Crystals of space group P-6m2: Debye temperature and elastic constant C13

For 13 crystals of space group P-6m2 we calculated the Debye temperature and elastic constant C13 with PET-OMat-S in UPET. The values are set out in the following table.

| crystal | elastic Debye temperature (K) | C13 (GPa) |
|---|---|---|
| GaCu6Sn | 301.2 | 86 |
| KHgCO3F | 245.5 | 35 |
| RhRu9 | 510.1 | 158 |
| CuRu3 | 459.1 | 143 |
| Mn2Fe9Co | 567.9 | 62 |
| W5Mo2N7 | 475.1 | 258 |
| TiTa2Nb2N5 | 668.9 | 139 |
| La2Co2I | 215.5 | 21 |
| Cr4GaSiC2 | 615.1 | 131 |
| Nb3CN2 | 715.9 | 149 |
| Cu7Rh | 249.0 | 63 |
| Co3SiGe | 399.2 | 114 |
| Co9Mo | 440.5 | 104 |

The Debye temperature ranges from 215.5 K for La2Co2I to 715.9 K for Nb3CN2. Crystals whose elastic constant C13 is higher mostly show a higher Debye temperature as well. W5Mo2N7 and TiTa2Nb2N5 are an exception: the elastic constant C13 of W5Mo2N7 is higher (258 GPa against 139 GPa), but its Debye temperature of 475.1 K is lower than that of TiTa2Nb2N5 (668.9 K). Co3SiGe and Mn2Fe9Co should be flagged as well. In spite of the higher elastic constant C13 of Co3SiGe (114 GPa, compared with 62 GPa for Mn2Fe9Co), the Debye temperature of Co3SiGe is lower, at 399.2 K against 567.9 K. For the 3 entries that contain nitrogen, the mean Debye temperature is 620.0 K. The remaining entries have a mean of 400.3 K. Mn2Fe9Co and Cu7Rh have nearly the same elastic constant C13 (62 GPa and 63 GPa) but clearly different Debye temperatures (567.9 K and 249.0 K).